Crystals that contain barium compared by band gap and formation energy

This entry collects the band gap and formation energy of 9 crystals that contain barium. All values come from PBEsol calculations run in Quantum ESPRESSO.

```
crystal,structure,band gap (eV),formation energy (eV/atom)
BaLi2,P6/mmm,0.00,0.06
Ba2ScBiO6,Fm-3m,1.76,-2.49
BaSrPbF6,P3m1,4.75,-3.39
BaZrTiSnO6,P4mm,1.26,-2.84
BaAg4SbP,R3m,0.00,-0.30
BaZrPt4,F-43m,0.00,-0.55
BaHg2Si2Se7,Pc,1.05,-0.57
BaSrSnO4,Cmc2_1,2.77,-2.42
Ba4TiNbSn2O12,I4/mmm,0.00,-2.70
```

No crystal here exceeds BaLi2 in formation energy, and none falls below BaSrPbF6, whose value of −3.39 eV/atom compares with 0.06 eV/atom for BaLi2. As a rule, though with exceptions, a crystal whose formation energy is higher has a smaller band gap. Compare BaHg2Si2Se7 with Ba4TiNbSn2O12. The former has the higher formation energy, −0.57 eV/atom against −2.70 eV/atom, but its band gap is larger, 1.05 eV against 0.00 eV. Separating out the 4 crystals that contain oxygen gives a mean formation energy of −2.61 eV/atom for that group and −0.95 eV/atom for the remainder.